### Calculated density of states near the Fermi level, formation energy and Fermi velocity for crystals of two elements

For 8 crystals of two elements I have put together the density of states near the Fermi level, formation energy and Fermi velocity below. None of these numbers are measured. They come from rSCAN calculations run in VASP 6.6.1.

```
crystal     structure  DOS within 0.2 eV of the Fermi level (states/eV per atom)  formation energy (eV/atom)  mean Fermi velocity (×10⁵ m/s)
TaV             P-3m1                                                       1.45                       0.366                           2.503
InNi3      Cu3Au type                                                       0.73                      −0.050                           2.968
VRu         CsCl type                                                       1.55                      −0.277                           3.137
SnSe        CsCl type                                                       0.48                      −0.120                           6.674
W2Mo           I4/mmm                                                       0.48                       0.002                           7.654
Al2Ru    antifluorite                                                       0.39                      −0.370                           7.972
NbW2           I4/mmm                                                       0.37                      −0.047                           8.485
Al2Au    antifluorite                                                       0.29                      −0.482                          11.271
```

As a rough guide, the crystals whose density of states near the Fermi level is higher are mostly the ones whose Fermi velocity is lower. An example that does not fit is VRu, whose density of states near the Fermi level of 1.55 states/eV per atom is higher than the 1.45 states/eV per atom of TaV, while its Fermi velocity, at 3.137 ×10⁵ m/s, is higher than the 2.503 ×10⁵ m/s of TaV. The Fermi velocity is highest for Al2Au (11.271 ×10⁵ m/s) and lowest for TaV (2.503 ×10⁵ m/s).